Calculated values of defect formation energy, maximum shift of a host atom and outward shift of the neighbours for 7 point defects in crystals that contain germanium follow. Method: PBEsol. Program: CP2K.

| crystal | crystal structure | defect | defect formation energy (eV) | max. shift of a host atom (Å) | mean outward shift of neighbours (Å) |
|---|---|---|---|---|---|
| GeO2 | Pa-3 | O vacancy, cell of 23 atoms | 3.97 | 0.30 | 0.00 |
| Si3GeO8 | P1 | O vacancy (site 2 of 8), cell of 23 atoms | 3.93 | 0.46 | −0.19 |
| Ca2Ge2Sn | P4/mbm | Ca vacancy, cell of 29 atoms | 3.13 | 0.10 | −0.03 |
| Si3Ge | Imm2 | Si vacancy (next to 1 Ge and 3 Si), +1% biaxial strain in the (010) plane, cell of 31 atoms | 2.31 | 0.84 | 0.20 |
| Si5Ge7 | R3 | Si vacancy (site 5 of 5), cell of 23 atoms | 2.23 | 0.54 | −0.35 |
| Si3Ge2Sn | Imm2 | Ge vacancy (next to 2 Ge and 2 Sn), cell of 29 atoms | 1.25 | 0.51 | −0.38 |
| Li2CdGe | Heusler | Ge vacancy, cell of 31 atoms | 1.03 | 0.08 | −0.02 |

Of all entries, the Si vacancy in Si3Ge shows the largest maximum shift of a host atom (0.84 Å) and the Ge vacancy in Li2CdGe the smallest maximum shift of a host atom (0.08 Å). In this set, the maximum shift of a host atom is no guide to the outward shift of the neighbours. The mean maximum shift of a host atom is 0.59 Å among the 4 crystals that contain silicon and 0.16 Å among the others. Defects are neutral. Energies refer to atoms exchanged with the pure elements.